Crystals of space group R3m: calculated density and mean nearest-neighbour distance

We report the density and mean nearest-neighbour distance of 6 crystals of space group R3m, calculated at the CHGNet 0.3.0 level with the chgnet package. The mean atomic mass listed in the table is obtained from the composition alone and not from the calculations.

```
crystal	mean atomic mass (u)	density (g/cm³)	mean nearest-neighbour distance (Å)
GaInN2	53.14	6.4	2.0146
GaInSb2	107.02	5.4	2.7375
GaInAs2	83.60	5.2	2.5421
SrTiO3	36.70	4.9	2.0639
GaInP2	61.62	4.4	2.4276
Al5As3P2	42.16	3.2	2.4122
```

- Of the crystals considered, GaInSb2 has the largest mean nearest-neighbour distance, at 2.7375 Å, whereas GaInN2 has the smallest, at 2.0146 Å.
- A larger mean nearest-neighbour distance is, for the most part, accompanied by a higher mean atomic mass.
- One exception is SrTiO3 relative to GaInN2. The mean nearest-neighbour distance is 2.0639 Å for SrTiO3 and 2.0146 Å for GaInN2, but the mean atomic mass of SrTiO3, 36.70 u, is lower than the 53.14 u of GaInN2.